## The maximum zone-centre phonon frequency without LO shift, density, minimum optical phonon frequency and volume per atom of crystals that contain tellurium

For this report I calculated the maximum zone-centre phonon frequency without LO shift, density, minimum optical phonon frequency and volume per atom of 8 crystals that contain tellurium, using rVV10 in VASP, and the results are gathered in the table below.

| crystal | structure | max. phonon at Γ, no LO shift (cm⁻¹) | density (g/cm³) | min. optical phonon at Γ (cm⁻¹) | volume per atom (Å³) |
|---|---|---|---|---|---|
| Ge2Sb2Te5 | P-3m1 | 158.2 | 5.96 | -56.88 | 31.8 |
| MoTeSe | P-6m2 | 314.8 | 6.98 | 22.59 | 24.0 |
| Mo2TeSeS2 | P3m1 | 406.7 | 6.06 | 25.71 | 21.1 |
| PbSb2Te2S2 | R-3m | 225.1 | 6.06 | 30.48 | 30.1 |
| FeTe | P4/nmm | 260.2 | 6.79 | 81.98 | 22.4 |
| HfTeS | P3m1 | 269.5 | 6.92 | 82.37 | 27.0 |
| Ti3Te5Se | R3 | 255.2 | 5.82 | 85.08 | 27.3 |
| TiTeS | P3m1 | 330.5 | 4.81 | 107.22 | 23.9 |

The volume per atom ranges from 21.1 Å³ for Mo2TeSeS2 up to 31.8 Å³ for Ge2Sb2Te5. Crystals whose maximum zone-centre phonon frequency without LO shift is higher mostly turn out to have a smaller volume per atom. MoTeSe goes against this. Its maximum zone-centre phonon frequency without LO shift is higher than that of FeTe (314.8 cm⁻¹ against 260.2 cm⁻¹), yet its volume per atom is larger (24.0 Å³ against 22.4 Å³). FeTe (maximum zone-centre phonon frequency without LO shift 260.2 cm⁻¹) and Ti3Te5Se (maximum zone-centre phonon frequency without LO shift 255.2 cm⁻¹) are nearly identical in maximum zone-centre phonon frequency without LO shift but not in volume per atom, which is 22.4 Å³ and 27.3 Å³ respectively. Following the usual convention, imaginary phonon frequencies are given in the table as negative numbers. A structure with such a frequency is not stable in this form.